This table holds calculated distance to the site's neighbours, change in volume per atom, density of states near the Fermi level and substitution energy for 10 point defects in crystals that contain tellurium. The calculations used r2SCAN+D3(BJ) as implemented in the unnamed code.

| crystal | crystal structure | defect | mean distance to neighbours (Å) | change in volume (%) | DOS within 0.4 eV of the Fermi level (states/eV per atom) | substitution energy (eV) |
|---|---|---|---|---|---|---|
| Sb8Te3 | C2/m | I-doped, cell of 33 atoms | 3.31 | 0.77 | 0.3 | 0.148 |
| Cd4TeS3 | R-3m | In-doped, cell of 32 atoms | 2.71 | 0.58 | 0.1 | 0.050 |
| ZrMo3Te8 | Pm | Bi-doped, cell of 24 atoms | 2.93 | 0.48 | 0.5 | 0.614 |
| PtTe2 | CdI2 type | Bi-doped, cell of 27 atoms | 2.78 | 0.29 | 0.3 | 0.003 |
| Hf2TeSeS2 | P3m1 | Zr-doped, cell of 24 atoms | 2.64 | 0.09 | 0.2 | −0.053 |
| In3Te4 | R-3m | Ge-doped, cell of 28 atoms | 2.97 | −0.61 | 0.2 | 0.907 |
| ZrTe2 | CdI2 type | Cl-doped, cell of 27 atoms | 2.73 | −0.65 | 0.3 | −1.214 |
| Sn2TeSeS2 | Cm | P-doped, cell of 24 atoms | 2.60 | −0.80 | 0.2 | 1.921 |
| WMo2SnTe8 | Pm | As-doped, cell of 24 atoms | 2.57 | −1.61 | 0.4 | 0.516 |
| Zr2HfTe2Se2S2 | C2 | Ta-doped, cell of 27 atoms | 2.63 | −2.00 | 0.3 | 2.323 |

Where the distance to the site's neighbours is larger, the change in volume per atom is usually larger too. One case against the trend: for Ge-doped In3Te4 the distance to the site's neighbours is 2.97 Å and the change in volume per atom is −0.61 %, for In-doped Cd4TeS3 the distance to the site's neighbours is 2.71 Å and the change in volume per atom is 0.58 %. The larger distance to the site's neighbours here comes with the smaller change in volume per atom. Likewise, Cl-doped ZrTe2 has a larger distance to the site's neighbours than Zr-doped Hf2TeSeS2 (2.73 Å, 2.64 Å), and still its change in volume per atom of −0.65 % is smaller than the 0.09 % found for Zr-doped Hf2TeSeS2. The mean distance to the site's neighbours is 2.65 Å among the 4 crystals that contain sulfur and 2.88 Å among the others.

Defects are neutral. Energies refer to atoms exchanged with the pure elements.